# Calculated minimum direct gaps for crystals that contain aluminium

The rows hold 6 crystals that contain aluminium. Their minimum direct gaps are calculated values, obtained with rVV10 in Quantum ESPRESSO. All crystal structures had been relaxed with PBE before these calculations. The mean atomic mass is not a calculated result. It follows from the formula.

| crystal | structure | mean atomic mass (u) | minimum direct gap (eV) |
|---|---|---|---|
| YAl2GaO6 | R32 | 30.9 | 2.8 |
| GaAl3N4 | Pmm2 | 25.8 | 2.3 |
| Sc2AlN3 | Immm | 26.5 | 1.7 |
| YAlGa2N4 | Pm | 38.9 | 1.6 |
| Al4InAs2P3 | R3m | 46.6 | 1.6 |
| AlGaSbP | Pmm2 | 62.4 | 0.3 |

- Where the minimum direct gap is larger, the mean atomic mass is mostly lower.
- YAl2GaO6 breaks the tendency. With 2.8 eV, its minimum direct gap is larger than the 2.3 eV of GaAl3N4. Its mean atomic mass of 30.9 u is higher than the 25.8 u of GaAl3N4.
- The minimum direct gap of YAl2GaO6 is the largest here, at 2.8 eV. That of AlGaSbP is the smallest, at 0.3 eV.